# Films that contain carbon and their calculated work function and density of states near the Fermi level

For 10 films that contain carbon, the following table gives the work function and density of states near the Fermi level as calculated with PBEsol in SIESTA. Before these calculations, the crystal structures are relaxed with r2SCAN.

```
crystal          crystal structure    film  work function (eV)  DOS within 0.2 eV of the Fermi level (states/eV per atom)
Si3C(11-20)                   P3m1  10.1 Å                 4.5                                                      0.146
Ti3MoSi2C6(100)                 C2   4.8 Å                 4.1                                                      0.338
TiNbC2(11-20)                 R-3m   4.6 Å                 3.7                                                      0.610
Nb3MoCN2(100)                 I4mm  10.9 Å                 3.4                                                      0.552
TiV2C2(11-20)                 R-3m   7.3 Å                 3.4                                                      0.662
Ti2CN(11-20)                  R-3m   7.5 Å                 3.4                                                      0.344
LaBC(100)                     I4mm   6.0 Å                 3.3                                                      0.560
ZrTiCN(110)                 P4/mmm   9.0 Å                 3.1                                                      0.268
ZrTi2CN2(110)                 I4mm   6.6 Å                 2.9                                                      0.294
LaC2(110)                   I4/mmm  11.0 Å                 2.3                                                      0.363
```

In this table, the work function does not follow the density of states near the Fermi level in any clear way. The density of states near the Fermi level ranges from 0.146 states/eV per atom for Si3C(11-20) to 0.662 states/eV per atom for TiV2C2(11-20).